**Results for crystals of space group I4/mmm: shear modulus, Debye temperature, mean nearest-neighbour distance and bulk modulus**

The table below lists the shear modulus, Debye temperature, mean nearest-neighbour distance and bulk modulus of 9 crystals of space group I4/mmm, which I calculated with SevenNet-0 in SevenNet 0.13.0.

```
crystal	shear modulus (GPa)	elastic Debye temperature (K)	mean nearest-neighbour distance (Å)	bulk modulus (GPa)
CaLaBi	12.55	144.99	3.263	32.63
Sr4Bi2O	13.29	159.18	2.892	34.89
Sr4Sb2O	15.79	195.24	2.864	40.31
Sr4As2O	18.93	227.90	2.760	41.50
Sr4P2O	26.30	291.75	2.697	50.39
ThRu2Ge2	31.31	221.16	2.631	143.61
CoCu8	36.66	299.86	2.534	141.04
V3Cu2	44.38	357.38	2.553	228.26
AlNi12Si2Ge	52.52	383.76	2.458	180.81
```

Broadly, I see shear modulus and Debye temperature rising and falling together here, in the sense that a higher shear modulus tends to come with a higher Debye temperature. Not every pair fits. For ThRu2Ge2 and Sr4As2O the shear modulus is 31.31 GPa and 18.93 GPa, the Debye temperature 221.16 K and 227.90 K, so ThRu2Ge2 has the lower Debye temperature in spite of its higher shear modulus. If we sort the table by Debye temperature, CaLaBi comes at one end with 144.99 K and AlNi12Si2Ge at the other with 383.76 K.